# Table of band gap and mean nearest-neighbour distance for crystals of space group Pa-3

For 8 crystals of space group Pa-3, I calculated the band gap and mean nearest-neighbour distance with rSCAN in VASP. The results are in the table below.

| crystal | band gap (eV) | mean nearest-neighbour distance (Å) |
|---|---|---|
| SnTe2 | 0.00 | 2.9206 |
| HfTe2 | 0.00 | 2.9076 |
| PdP2 | 0.15 | 2.2487 |
| CdTe2 | 0.69 | 2.8528 |
| CdSe2 | 1.00 | 2.5242 |
| CdS2 | 1.58 | 2.2837 |
| CdO2 | 1.86 | 1.7653 |
| SiN2 | 5.76 | 1.6104 |

The mean nearest-neighbour distance and the band gap tend to move in opposite directions: crystals with a larger mean nearest-neighbour distance mostly show a smaller band gap. This does not hold for CdSe2 and PdP2. The mean nearest-neighbour distance of CdSe2 is larger, at 2.5242 Å against 2.2487 Å, but its band gap is larger, at 1.00 eV against 0.15 eV.